The table holds calculated lattice thermal conductivity at 300 K, elastic constant C44 and Poisson's ratio. It covers 10 crystals of space group R-3m. The method is PET-OMAD-S, and the program is UPET. Mean atomic masses were not calculated by the method. They are taken from the formula.

```
crystal     lattice thermal conductivity at 300 K (W/(m K))  C44 (GPa)  mean atomic mass (u)  Poisson's ratio
YSc2InN4                                                  9     100.60                 43.71           0.2357
Sc2AlIn2N5                                                7      97.61                 41.66           0.2577
YTlTe2                                                    1      27.87                137.12           0.2594
Sc2AlInN4                                                 9      96.58                 35.97           0.2614
CsLaSe2                                                   2      18.85                107.44           0.3073
RbTlO2                                                    4      29.36                 80.46           0.3351
KLaS2                                                     2      19.89                 60.53           0.2749
ScAl2InN4                                                11     122.14                 33.72           0.2311
ScAl2GaN4                                                11     139.78                 28.08           0.2176
CsYSe2                                                    3      27.08                 94.94           0.2407
```

The elastic constant C44 ranges from 18.85 GPa for CsLaSe2 to 139.78 GPa for ScAl2GaN4. Crystals with a higher elastic constant C44 mostly have a higher lattice thermal conductivity at 300 K as well.

YTlTe2 and CsLaSe2 run against this tendency. The elastic constant C44 of YTlTe2 is higher, at 27.87 GPa against 18.85 GPa. Yet its lattice thermal conductivity at 300 K is lower, at 1 W/(m K) against 2 W/(m K). The mean elastic constant C44 is 111.34 GPa for the 5 crystals that contain scandium. For the remaining crystals it is 24.61 GPa. Not every crystal listed here is known to be synthesizable. Some are hypothetical.